Crystals of space group I-4m2: calculated c-axis lattice thermal conductivity at 300 K, effective hole mass and lattice parameter a

This memo covers 10 crystals of space group I-4m2. Their c-axis lattice thermal conductivity at 300 K, effective hole mass and lattice parameter a come from PBEsol calculations run in GPAW and are given in the table that follows.

| crystal | c-axis lattice thermal conductivity at 300 K (W/(m K)) | hole mass (mₑ) | a (Å) |
|---|---|---|---|
| KLiCdTe2 | 0.5 | 0.355 | 4.486 |
| KLiMgTe2 | 0.6 | 0.653 | 4.499 |
| Al2InAs3 | 12.3 | 0.160 | 4.112 |
| TiGeO4 | 16.4 | 1.823 | 3.710 |
| AlGa2Sb3 | 24.1 | 0.071 | 4.336 |
| Al2GaAs3 | 27.8 | 0.179 | 4.024 |
| Al3As2P | 33.6 | 0.267 | 3.971 |
| Al2BP3 | 35.7 | 0.330 | 3.597 |
| TiSi2C3 | 47.2 | 0.712 | 3.149 |
| AlB2AsP2 | 65.9 | 0.280 | 3.439 |

Sorting by lattice parameter a and by c-axis lattice thermal conductivity at 300 K gives broadly opposite orders, since crystals with a larger lattice parameter a tend to have a lower c-axis lattice thermal conductivity at 300 K. When Al2GaAs3 and TiGeO4 are compared, the tendency is reversed: Al2GaAs3 has the larger lattice parameter a, 4.024 Å against 3.710 Å, yet its c-axis lattice thermal conductivity at 300 K is higher, 27.8 W/(m K) against 16.4 W/(m K). For the 3 crystals that contain phosphorus, the mean c-axis lattice thermal conductivity at 300 K comes to 45.1 W/(m K). For all others it comes to 18.4 W/(m K).